**Mean nearest-neighbour distance, effective hole mass and effective electron mass of sheets that contain selenium**

So we have 8 sheets that contain selenium. For each, the table shows the mean nearest-neighbour distance, effective hole mass and effective electron mass, calculated with PBE+D3(BJ). The code was VASP.

| crystal | mean nearest-neighbour distance (Å) | hole mass (mₑ) | electron mass (mₑ) |
|---|---|---|---|
| Zr3HfSe8 | 2.5960 | 0.17 | 0.324 |
| Hf2Sn2Se5S3 | 2.6130 | 0.32 | 0.588 |
| HgSnSe2 | 2.6336 | 0.85 | 0.375 |
| ZrHf3Se8 | 2.6724 | 0.17 | 0.305 |
| In2TeSe | 2.7550 | 0.22 | 0.174 |
| Sb6Te6Se2S | 2.9113 | 0.31 | 0.114 |
| Bi2Sb2Te4SeS | 2.9324 | 0.42 | 0.106 |
| Bi2Te2Se | 3.0181 | 0.34 | 0.094 |

Put the effective electron mass next to the mean nearest-neighbour distance. Mostly, when one goes up, the other goes down. Here's an exception. The effective electron mass of Hf2Sn2Se5S3, 0.588 mₑ, is larger than the 0.324 mₑ of Zr3HfSe8. Even so, the mean nearest-neighbour distance of Hf2Sn2Se5S3 is larger: 2.6130 Å, where Zr3HfSe8 has 2.5960 Å. Split the table. The 4 crystals that contain tellurium have a mean effective electron mass of 0.122 mₑ. The others have 0.398 mₑ.